**Lattice parameter b and lattice parameter c of selected crystals of space group Cmc2_1 that contain nitrogen**

For 7 crystals of space group Cmc2_1 that contain nitrogen I calculated lattice parameter b and lattice parameter c with LDA. The runs were done in CP2K 2026.2, and the results are in the table.

| crystal | b (Å) | c (Å) |
|---|---|---|
| Ga3AsN2 | 5.90 | 5.56 |
| GaIn2N3 | 5.89 | 5.49 |
| Ti2N2O | 5.88 | 5.40 |
| Ge2N2O | 5.70 | 5.05 |
| YAl2N3 | 5.69 | 5.06 |
| NaSi2N3 | 5.45 | 4.84 |
| AlGa2N3 | 5.43 | 5.10 |

Lattice parameter c tends to follow lattice parameter b: the entries with a larger lattice parameter b mostly show a larger lattice parameter c. Compare Ge2N2O with AlGa2N3: lattice parameter b 5.70 Å against 5.43 Å, so Ge2N2O has the larger lattice parameter b. Its lattice parameter c, 5.05 Å, is still smaller than the 5.10 Å of AlGa2N3. The largest lattice parameter b in the table belongs to Ga3AsN2 (5.90 Å), the smallest to AlGa2N3 (5.43 Å).